## Crystals that contain tellurium: Debye temperature, Young's modulus, minimum optical phonon frequency and elastic constant C13 from calculation

Using GPAW, the Debye temperature, Young's modulus, minimum optical phonon frequency and elastic constant C13 of the 11 crystals that contain tellurium collected in this table were computed with r2SCAN.

| crystal | structure | elastic Debye temperature (K) | Young's modulus (GPa) | min. optical phonon at Γ (cm⁻¹) | C13 (GPa) |
|---|---|---|---|---|---|
| CsKMgTe2 | P-4m2 | 133.10 | 18.4 | 53 | 15 |
| HgTe | P3_221 | 117.41 | 26.4 | 20 | 10 |
| NaAlCd2Te4 | I-42m | 156.53 | 29.6 | 35 | 30 |
| InTlTe2 | I4/mcm | 141.49 | 34.0 | 14 | 14 |
| Hg2TeSe | R3m | 134.93 | 34.9 | 18 | 31 |
| HgTe | wurtzite | 133.96 | 35.8 | 21 | 25 |
| NbAu3Te3Se | R3m | 159.04 | 44.6 | 35 | 20 |
| ZnCd2Te3 | I-4m2 | 180.88 | 45.4 | 36 | 36 |
| PdTe | NiAs type | 175.35 | 53.1 | 70 | 78 |
| ZnTe | wurtzite | 231.06 | 65.4 | 43 | 25 |
| ZnTe | P6_422 | 249.47 | 77.8 | 53 | 37 |

The lowest Young's modulus is found for CsKMgTe2 (18.4 GPa), the highest Young's modulus for ZnTe (P6_422) (77.8 GPa). In most cases, a higher Debye temperature goes together with a higher Young's modulus. This does not hold for NaAlCd2Te4 compared with HgTe (wurtzite). With a higher Debye temperature, 156.53 K versus 133.96 K, NaAlCd2Te4 nonetheless has a lower Young's modulus, 29.6 GPa versus 35.8 GPa. Averaged over the 3 entries that contain zinc, the Young's modulus is 62.9 GPa, whereas the remaining crystals average 34.6 GPa.